For 17 films that contain magnesium I calculated the electron affinity, ionisation energy and minimum direct gap with HSE06, using VASP 6.6.1. The results are in the table. I used structures that had been relaxed beforehand with r2SCAN.

| crystal | crystal structure | film | electron affinity (eV) | ionisation energy (eV) | minimum direct gap (eV) |
|---|---|---|---|---|---|
| MgGeP2(010) | Pna2_1 | 8.2 Å | 3.82 | 5.98 | 2.34 |
| MgS2(11-20) | R-3m | 21.9 Å | 3.63 | 5.77 | 2.26 |
| MgZnO2(11-20) | P3m1 | 9.8 Å | 3.05 | 6.80 | 3.76 |
| MgH2(001) | rutile | 4.5 Å | 1.58 | 5.71 | 4.25 |
| Mg2TaN3(010) | C2/m | 13.9 Å | 3.88 | 5.05 | 1.17 |
| Mg2Si(311) | antifluorite | 11.4 Å | 3.42 | 3.83 | 0.45 |
| CaMg2Sb2(10-11) | P-3m1 | 14.2 Å | 3.74 | 5.28 | 1.69 |
| MgScGa(110) | half-Heusler | 9.0 Å | 3.70 | 4.14 | 0.47 |
| MgHg2Te2S(11-20) | P3m1 | 8.9 Å | 4.05 | 5.90 | 1.85 |
| Mg2Cd3Te5(11-20) | R3m | 9.2 Å | 3.47 | 6.03 | 2.56 |
| MgSc2GeO6(010) | P2_1/c | 10.6 Å | 2.79 | 7.42 | 4.63 |
| MgZn2CdS4(010) | Cm | 9.8 Å | 3.29 | 6.85 | 3.56 |
| MgZnCd3Te5(11-20) | R3m | 9.0 Å | 3.47 | 5.90 | 2.43 |
| MgO(11-20) | wurtzite | 8.3 Å | 2.10 | 6.66 | 4.56 |
| MgZn2Se3(11-20) | P3m1 | 4.1 Å | 3.04 | 6.55 | 3.51 |
| Mg2TeSe(11-20) | – | 8 Å, Te at the surface | 3.07 | 6.63 | 3.58 |
| MgCdAsCl(11-20) | P3m1 | 6.6 Å | 4.05 | 5.50 | 1.47 |

There was a general tendency for a higher ionisation energy to go with a larger minimum direct gap. This did not hold for Mg2Cd3Te5(11-20) compared with MgH2(001). With a higher ionisation energy of 6.03 eV against 5.71 eV, Mg2Cd3Te5(11-20) still had a smaller minimum direct gap, 2.56 eV against 4.25 eV. The ionisation energy ranged from 3.83 eV for Mg2Si(311) up to 7.42 eV for MgSc2GeO6(010). For the 3 crystals that contain oxygen, the ionisation energy averaged 6.96 eV, compared with 5.65 eV for the remaining ones.